Calculated distance to the site's neighbours and maximum gap near the Fermi level for point defects in crystals that contain indium

Entries: 11 point defects in crystals that contain indium. Columns: distance to the site's neighbours and maximum gap near the Fermi level, as calculated with PBE in GPAW.

| crystal | crystal structure | defect | mean distance to neighbours (Å) | max. gap near the Fermi level (eV) |
|---|---|---|---|---|
| LiInS2 | I-42d | 6.25% Sb | 2.8072 | 0.68 |
| AlIn4P5 | R3m | As-doped, cell of 30 atoms | 2.6256 | 0.70 |
| AlIn2AsP2 | P3m1 | C-doped, cell of 24 atoms | 2.1751 | 0.76 |
| AlInP2 | P-4m2 | 6.25% Ge | 2.5388 | 1.17 |
| AlIn2As2P | Cm | 25% Si | 2.5478 | 0.31 |
| In2TeSe | – | 25% P, sheet | 2.5280 | 0.79 |
| Al3InAs3P | R3m | Se-doped, cell of 48 atoms | 2.5850 | 0.70 |
| InS | – | 5.56% Sb, sheet | 2.7720 | 1.14 |
| InTeI | – | 25% Sb, sheet | 2.9402 | 1.43 |
| Cs2InAgCl6 | Fm-3m | 16.7% Se | 2.6195 | 0.40 |
| AlInCu2S4 | I-4 | Co-doped, cell of 32 atoms | 2.2674 | 0.39 |

This table shows no consistent relation between the distance to the site's neighbours and the maximum gap near the Fermi level. InTeI with 25% Sb has the largest maximum gap near the Fermi level (1.43 eV), AlIn2As2P with 25% Si the smallest (0.31 eV).